The table below lists the degree of spin polarisation near the Fermi level and maximum atomic spin moment of 13 crystals of two elements. All values were calculated with PBE in CP2K. For the relaxation of the crystal structures, PBEsol was used, a different method from the one behind these values.

\begin{tabular}{lrr}
\hline
crystal & degree of spin polarisation (\%) & max. spin moment of an atom (μB) \\
\hline
CoO (rock salt) & 80 & 2.729 \\
Co2Cu3 (Immm) & 68 & 1.636 \\
AlCo (P6/mmm) & 67 & 0.705 \\
Cr3Te4 (C2/m) & 66 & 3.753 \\
CoCu (NiAs type) & 63 & 1.686 \\
FePd (C2/m) & 60 & 3.001 \\
FeNi (R-3m) & 59 & 2.565 \\
Mn3Ga (I4/mmm) & 52 & 3.169 \\
HfCo (CsCl type) & 40 & 1.132 \\
FeSe (NiAs type) & 34 & 2.150 \\
MnPd (P4/mmm) & 33 & 4.222 \\
ZrFe2 (cubic Laves) & 13 & 1.909 \\
Ag3Ir (Pmm2) & 3 & 0.288 \\
\hline
\end{tabular}

CoO has the highest degree of spin polarisation near the Fermi level in the table (80 %), while the lowest degree of spin polarisation near the Fermi level belongs to Ag3Ir (3 %). The maximum atomic spin moment and the degree of spin polarisation near the Fermi level do not seem to be related in any clear way for these crystals.